Calculations with PBEsol in GPAW 26.7.0 supply the density of states near the Fermi level and maximum atomic spin moment of 11 films with (11-20) faces, which the following table sets side by side.

\begin{tabular}{lrrrr}
\hline
crystal & crystal structure & film & DOS within 0.2 eV of the Fermi level (states/eV per atom) & max. spin moment of an atom (μB) \\
\hline
ZnCo(11-20) & WC type & 3.8 Å & 1.1 & 1.637 \\
CoNiCu(11-20) & P3m1 & 4.9 Å & 1.1 & 1.863 \\
CoPd(11-20) & WC type & 6.6 Å & 1.3 & 1.983 \\
FePt(11-20) & R-3m & 9.4 Å & 0.9 & 2.985 \\
Sc2V(11-20) & P-6m2 & 7.0 Å & 1.2 & 2.053 \\
CdCoTe2(11-20) & R3m & 6.4 Å & 1.0 & 1.757 \\
NiCu(11-20) & R-3m & 8.6 Å & 1.1 & 0.443 \\
FeCo(11-20) & R-3m & 3.7 Å & 1.2 & 2.776 \\
Co2NiCu3(11-20) & – & 7 Å, Ni at the surface & 1.0 & 1.607 \\
Ba3Ni3Br4F14(11-20) & – & 11 Å, Br at the surface & 0.5 & 1.746 \\
MnAsO3(11-20) & R3m & 5.5 Å & 0.1 & 3.509 \\
\hline
\end{tabular}

No crystal here has a maximum atomic spin moment above that of MnAsO3(11-20), 3.509 μB, and none falls below that of NiCu(11-20), 0.443 μB. This set of crystals reveals no clear connection between the maximum atomic spin moment and the density of states near the Fermi level. The maximum atomic spin moment barely separates CdCoTe2(11-20) (1.757 μB) from Ba3Ni3Br4F14(11-20) (1.746 μB). The density of states near the Fermi level does, with 1.0 states/eV per atom against 0.5 states/eV per atom.